Density and volume per atom for a set of crystals of two elements

This table holds calculated density and volume per atom for 11 crystals of two elements. The method is RPBE, the program VASP. The mean atomic mass needs no calculation beyond the formula.

| crystal | density (g/cm³) | mean atomic mass (u) | volume per atom (Å³) |
|---|---|---|---|
| CuPt (P4/nmm) | 15.12 | 129 | 14.2 |
| Au2Pb (cubic Laves) | 14.46 | 200 | 23.0 |
| CuAu (R-3m) | 13.71 | 130 | 15.8 |
| PtSe (WC type) | 11.56 | 137 | 19.7 |
| HfO2 (P4_2/nmc) | 10.11 | 70 | 11.5 |
| PbO2 (fluorite) | 9.73 | 80 | 13.6 |
| TcN2 (fluorite) | 7.13 | 42 | 9.7 |
| Cu3N (ReO3 type) | 5.83 | 51 | 14.6 |
| ZnO (wurtzite) | 5.26 | 41 | 12.8 |
| AlSn (WC type) | 4.66 | 73 | 26.0 |
| Al2O3 (R-3c) | 3.80 | 20 | 8.9 |

AlSn has the largest volume per atom, 26.0 Å³, and Al2O3 the smallest, 8.9 Å³. Crystals with a higher mean atomic mass mostly have a larger volume per atom as well.

One exception is CuAu. Its mean atomic mass is higher than that of AlSn, 130 u against 73 u, but its volume per atom is smaller, 15.8 Å³ against 26.0 Å³. For the 4 crystals that contain oxygen, the mean volume per atom is 11.7 Å³. For the rest it is 17.6 Å³.